This table collects calculated volume per atom, lattice parameter b and lattice parameter c for 6 crystals of space group C222_1 that contain oxygen, obtained with PET-OMAD-S as implemented in UPET 0.3.1.

| crystal | volume per atom (Å³) | b (Å) | c (Å) |
|---|---|---|---|
| TiO2 | 24.1 | 10.20 | 9.618 |
| SnO2 | 22.3 | 9.80 | 9.667 |
| GeO2 | 16.3 | 9.03 | 8.615 |
| AlPO4 | 15.4 | 7.21 | 7.124 |
| SiGeO4 | 14.6 | 7.07 | 6.999 |
| CO2 | 7.9 | 7.15 | 6.789 |

On the whole, the volume per atom follows the lattice parameter b, with a larger lattice parameter b usually accompanied by a larger volume per atom. Compared with SiGeO4, CO2 has the larger lattice parameter b (7.15 Å against 7.07 Å), but its volume per atom, 7.9 Å³, is smaller than the 14.6 Å³ of SiGeO4.